## Band gap and formation energy for a set of crystals that contain tellurium

The band gap and formation energy listed here for 11 crystals that contain tellurium are calculated values. We obtained them with r2SCAN+D3(BJ)-ATM+SOC in the unnamed plane-wave code. Keep in mind that the mean atomic mass is fixed by the formula alone and is not a calculated result.

```
crystal       structure  band gap (eV)  mean atomic mass (u)  formation energy (eV/atom)
CdAg2GeTe4        I-42m            0.0                   114                     -0.1768
CdCuAgGeTe4         I-4            0.0                   108                     -0.1892
CdCu2GeTe4        I-42m            0.0                   103                     -0.2006
In4Te2SeS          P3m1            0.3                   103                     -0.5434
Ga4Te2SeS          P3m1            0.4                    81                     -0.5265
Al4Te2SeS          P3m1            1.1                    59                     -0.6190
Zn5CdTe6           P31m            1.4                   100                     -0.5236
ZnBeTeSe             P1            2.0                    70                     -0.6103
Be5CdTe6           P31m            2.1                    77                     -0.4267
Zn3Be3Te4Se2         P1            2.1                    74                     -0.5682
Zn3Be3TeSe5          Cm            2.3                    62                     -0.7453
```

Take the series Al4Te2SeS 1.1 eV, Ga4Te2SeS 0.4 eV, In4Te2SeS 0.3 eV. One element is replaced by the next one down its group each time, and each step lowers the band gap. Across the table, a higher mean atomic mass tends to go with a smaller band gap. Compare Be5CdTe6 with Al4Te2SeS. Although Be5CdTe6 has the higher mean atomic mass (77 u, against 59 u), its band gap of 2.1 eV is larger than the 1.1 eV of Al4Te2SeS. The 4 crystals that contain beryllium have a mean band gap of 2.1 eV. The others have a mean of 0.5 eV.